## Table of change in volume per atom and distance to the site's neighbours for point defects in crystals that contain nitrogen

With SevenNet 0.13.0, the change in volume per atom and distance to the site's neighbours were computed at the SevenNet-0 level for 10 point defects in crystals that contain nitrogen, which are collected in the following table.

```
crystal	crystal structure	defect	change in volume (%)	mean distance to neighbours (Å)
Hf2Ti3N5	R-3m	6.67% C	0.432	2.186
TaNbN2	Imm2	12.5% B	3.013	2.277
Ga5InN6	P3m1	O-doped, cell of 36 atoms	0.726	2.083
Al5Ga3N8	P3m1	8.33% Si	-0.512	1.799
Sc3Al2N5	R-3m	Ga-doped, cell of 40 atoms	0.506	2.158
Nb2N	P-31m	5.56% Ta	-0.097	2.147
Th2SeN2	I4/mmm	Br-doped, cell of 25 atoms	0.844	3.786
AlBN2	P-4m2	6.25% O, −1% biaxial strain in the (001) plane	-0.018	1.899
TiNb2CN2	P-3m1	Pb-doped, cell of 24 atoms	4.535	2.409
Cr2Mo2CN3	P3m1	25% V	0.255	2.095
```

Of all entries, Pb-doped TiNb2CN2 has the largest change in volume per atom, at 4.535 %, and Al5Ga3N8 with 8.33% Si the smallest, at −0.512 %. Crystals with a larger distance to the site's neighbours tend to have a larger change in volume per atom as well. An exception to this tendency is Hf2Ti3N5 with 6.67% C: its distance to the site's neighbours is larger than that of O-doped Ga5InN6 (2.186 Å against 2.083 Å), yet its change in volume per atom is smaller (0.432 % against 0.726 %). Of the crystals listed, 3 contain niobium. Their mean change in volume per atom is 2.484 %, against 0.319 % for the remaining entries.